## Calculated bulk modulus, volume per atom, longitudinal speed of sound and minimum optical phonon frequency of crystals of space group Imm2 that contain sulfur

The table lists the bulk modulus, volume per atom, longitudinal speed of sound and minimum optical phonon frequency of 10 crystals of space group Imm2 that contain sulfur, calculated with PET-OMAD-S in UPET.

| crystal | bulk modulus (GPa) | volume per atom (Å³) | longitudinal speed of sound (km/s) | min. optical phonon at Γ (cm⁻¹) |
|---|---|---|---|---|
| Hg3TeSeS | 48.4 | 29.46 | 2.84 | 11.32 |
| Cd3TeSeS | 49.5 | 28.84 | 3.54 | 33.13 |
| Hg3SeS2 | 55.0 | 26.44 | 3.08 | 20.99 |
| Cd2HgSeS2 | 56.4 | 26.00 | 3.55 | 27.85 |
| MgCd2S3 | 58.1 | 23.95 | 4.49 | 51.33 |
| Cd2HgS3 | 59.6 | 24.92 | 3.74 | 32.67 |
| Zn3TeSeS | 60.5 | 23.04 | 4.28 | 52.87 |
| Zn5TeSe3S | 61.6 | 22.77 | 4.33 | 46.59 |
| Zn7Se6S | 64.0 | 21.89 | 4.43 | 40.33 |
| Zn3Hg2SeS4 | 66.4 | 22.07 | 4.03 | 24.42 |

With 52.87 cm⁻¹, Zn3TeSeS showed the highest minimum optical phonon frequency of all entries. At the other end, the minimum optical phonon frequency of Hg3TeSeS was 11.32 cm⁻¹. A tendency was seen for the minimum optical phonon frequency to be higher in crystals with a higher longitudinal speed of sound. The trend was broken by Zn3Hg2SeS4 and Cd3TeSeS: although the longitudinal speed of sound was higher for Zn3Hg2SeS4 (4.03 km/s) than for Cd3TeSeS (3.54 km/s), the minimum optical phonon frequency of Zn3Hg2SeS4 was lower, at 24.42 cm⁻¹ against 33.13 cm⁻¹. The mean minimum optical phonon frequency was 23.45 cm⁻¹ among the 5 crystals that contain mercury and 44.85 cm⁻¹ among those that did not. Moving down the group gave a continuous decrease in the minimum optical phonon frequency (Zn3TeSeS 52.87 cm⁻¹, Cd3TeSeS 33.13 cm⁻¹, Hg3TeSeS 11.32 cm⁻¹). These results do not indicate whether every crystal can be made. Some of the structures exist only as theoretical proposals.